## Crystals that contain manganese, computed band gap on the k-point mesh, volume per atom and net spin moment per atom

The table lists the band gap on the k-point mesh, volume per atom and net spin moment per atom of 11 crystals that contain manganese, calculated with PBE+U in VASP. A gap below 0.1 eV counts as zero. Mean atomic mass is taken from the formula, not from the calculations.

```
crystal	mean atomic mass (u)	gap on the k-point mesh (eV)	volume per atom (Å³)	net moment per atom (μB)
KMnCu2F7 (C2/m)	32.2	0.0	14.77	0.6
SrMn7O12 (Im-3)	33.2	0.0	10.69	1.4
BaMn4Co3O12 (Im-3)	36.3	0.0	10.63	1.1
Mn5Co2BiO12 (C2/m)	39.7	0.0	10.52	1.2
K3MnSn2O7 (C2/c)	40.1	1.7	19.65	0.0
Cs2MnNi3F12 (R-3m)	40.3	0.7	15.79	0.5
CsMnF5 (Pmc2_1)	40.4	2.3	18.44	0.4
Mn4Ag3O8 (Pmmn)	44.8	0.0	13.67	1.0
MnNiPb2O5 (Ima2)	67.6	0.0	14.31	0.6
Ca2Mn2Bi6O13 (Pm)	71.8	1.7	16.19	0.0
MnTl6O4 (P6_3mc)	122.3	0.9	28.54	0.5
```

Where the net spin moment per atom is larger, the volume per atom is usually smaller. Compare MnTl6O4 and Ca2Mn2Bi6O13: net spin moment per atom 0.5 μB against 0.0 μB, volume per atom 28.54 Å³ against 16.19 Å³. Despite the larger net spin moment per atom, MnTl6O4 has the larger volume per atom. Range of the volume per atom: from 10.52 Å³ for Mn5Co2BiO12 to 28.54 Å³ for MnTl6O4.